Point defects in crystals that contain gallium, with calculated outward shift of the neighbours, gap between filled and empty levels and maximum shift of a host atom

Listed here are 11 point defects in crystals that contain gallium together with their outward shift of the neighbours, gap between filled and empty levels and maximum shift of a host atom. The values were computed with PBEsol in VASP 6.6.1.

\begin{tabular}{lrrrrr}
\hline
crystal & crystal structure & defect & mean outward shift of neighbours (Å) & gap between filled and empty levels (eV) & max. shift of a host atom (Å) \\
\hline
Ga4InN5 & I-4 & N vacancy (next to 4 Ga), cell of 29 atoms & -0.01 & 0.00 & 0.014 \\
AlGa5N6 & P3m1 & N vacancy (site 4 of 6), cell of 47 atoms & -0.07 & 0.00 & 0.099 \\
Ga3InAsP3 & P3m1 & As-on-Ga antisite (next to 3 As and 1 P), cell of 32 atoms & 0.10 & 0.00 & 0.142 \\
Al2GaInN4 & Pm & In vacancy, cell of 31 atoms & 0.04 & 0.17 & 0.156 \\
GaInN2 & P3m1 & In-on-Ga antisite (site 1 of 4), cell of 48 atoms & 0.16 & 0.11 & 0.165 \\
AlGaIn2N4 & P3m1 & Ga-on-In antisite (site 2 of 2), cell of 32 atoms & -0.15 & 0.67 & 0.165 \\
GaInCu2O4 & P-3m1 & Ga vacancy, cell of 31 atoms & 0.20 & 0.00 & 0.230 \\
AlGa3In4N8 & P-4 & Ga vacancy (site 2 of 2), cell of 31 atoms & 0.36 & 0.00 & 0.358 \\
Sr2TaGaO6 & I4/m & O vacancy (6-fold site), cell of 29 atoms & -0.23 & 2.17 & 0.489 \\
Ga4SiSnO10 & Amm2 & O vacancy (site 4 of 6), cell of 47 atoms & -0.04 & 1.55 & 0.643 \\
Ga4SnSe7 & Pc & Sn-on-Se antisite (site 6 of 7), cell of 24 atoms & -0.24 & 0.33 & 0.800 \\
\hline
\end{tabular}

The data indicate that a smaller gap between filled and empty levels is usually found alongside a larger outward shift of the neighbours. Against the tendency, the In vacancy in Al2GaInN4 shows a larger outward shift of the neighbours than the N vacancy in AlGa5N6 (0.04 Å against −0.07 Å) together with a larger gap between filled and empty levels (0.17 eV against 0.00 eV).